The table lists the bulk modulus, effective hole mass, Young's modulus and elastic constant C44 of 15 crystals that contain thallium. All values were calculated with PBEsol in Quantum ESPRESSO 7.5.

```
crystal,structure,bulk modulus (GPa),hole mass (mₑ),Young's modulus (GPa),C44 (GPa)
TlPbBr3,cubic perovskite,23,0.12,18.29,2
AlGaTlP3,P3m1,74,0.15,100.53,35
NbTlPt,half-Heusler,163,0.19,147.32,60
Tl3BiSe3,R3m,24,0.27,23.13,9
Tl3SbSe3,R3m,23,0.30,23.48,9
TlI,rock salt,19,0.30,19.68,3
TlBr,CsCl type,28,0.31,29.53,10
YTlS2,R-3m,52,0.31,74.35,31
TlBr,rock salt,21,0.35,19.95,3
TlCl,CsCl type,32,0.35,31.94,11
MgZrTlIr,F-43m,138,0.49,96.25,79
KTlBr2,P-3m1,18,1.03,18.65,12
KTlI2,P-3m1,15,1.07,15.43,11
NaTlO2,R-3m,84,1.10,108.10,35
KTlCl2,P-3m1,21,1.19,21.68,13
```

The bulk modulus spans from 15 GPa for KTlI2 to 163 GPa for NbTlPt. A higher Young's modulus usually goes with a higher bulk modulus in this table. Compare TlI and TlPbBr3. TlI has the higher Young's modulus, 19.68 GPa against 18.29 GPa. Its bulk modulus, 19 GPa, is still lower than the 23 GPa of TlPbBr3. KTlCl2 21 GPa, KTlBr2 18 GPa, KTlI2 15 GPa. Here one element moves down its group, and the bulk modulus falls each time.